This entry records the transverse speed of sound, effective hole mass and band gap of 7 crystals that contain zinc. The values came from PBEsol calculations run in VASP.

```
crystal             transverse speed of sound (km/s)  hole mass (mₑ)  band gap (eV)
ZnCd2Te3 (Imm2)                                 1.69             0.2          0.760
ZnTe (P6_222)                                   2.14             0.1          0.451
Zn4TeSe3 (P-43m)                                2.24             0.2          0.995
MgZn3Se4 (P3m1)                                 2.21             0.3          1.393
ZnIn2S4 (P-42m)                                 2.30             0.4          1.463
Zn2TeSe (P3m1)                                  2.13             0.2          0.468
Li4Zn4Sb3P (P-43m)                              2.61             0.1          0.411
```

Li4Zn4Sb3P came out with the highest transverse speed of sound (2.61 km/s), while ZnCd2Te3 had the lowest transverse speed of sound (1.69 km/s). Comparing the transverse speed of sound with the band gap gave no clear pattern for this set.

The band gaps were calculated with PBEsol, which usually gives smaller values than measurement.